## Calculated elastic constant C44, band gap and birefringence of crystals that contain oxygen

Collected here are the elastic constant C44, band gap and birefringence of 6 crystals that contain oxygen. None of the values is taken from experiment, since each was obtained in a PBEsol calculation with VASP 6.6.1.

```json
[
  {"crystal": "Sc3Zn2GaO8 (R-3m)", "C44 (GPa)": 62, "band gap (eV)": 2.914, "birefringence, extraordinary less ordinary index": -0.0300},
  {"crystal": "Mg2GeO4 (P-3m1)", "C44 (GPa)": 64, "band gap (eV)": 3.427, "birefringence, extraordinary less ordinary index": 0.0676},
  {"crystal": "La2SO2 (P-3m1)", "C44 (GPa)": 64, "band gap (eV)": 2.969, "birefringence, extraordinary less ordinary index": 0.0093},
  {"crystal": "YTaSi2O8 (I-4)", "C44 (GPa)": 86, "band gap (eV)": 3.422, "birefringence, extraordinary less ordinary index": -0.0396},
  {"crystal": "La2MgSiO6 (R-3)", "C44 (GPa)": 86, "band gap (eV)": 4.020, "birefringence, extraordinary less ordinary index": -0.0224},
  {"crystal": "Mg4SiGeO8 (F-43m)", "C44 (GPa)": 121, "band gap (eV)": 3.885, "birefringence, extraordinary less ordinary index": 0.0000}
]
```

The elastic constant C44 and the band gap broadly rise together: crystals whose elastic constant C44 is higher usually also have a larger band gap. One pair that departs from this trend is YTaSi2O8 and Mg2GeO4. Although the elastic constant C44 of YTaSi2O8 is higher (86 GPa compared with 64 GPa), its band gap of 3.422 eV is smaller than the 3.427 eV found for Mg2GeO4.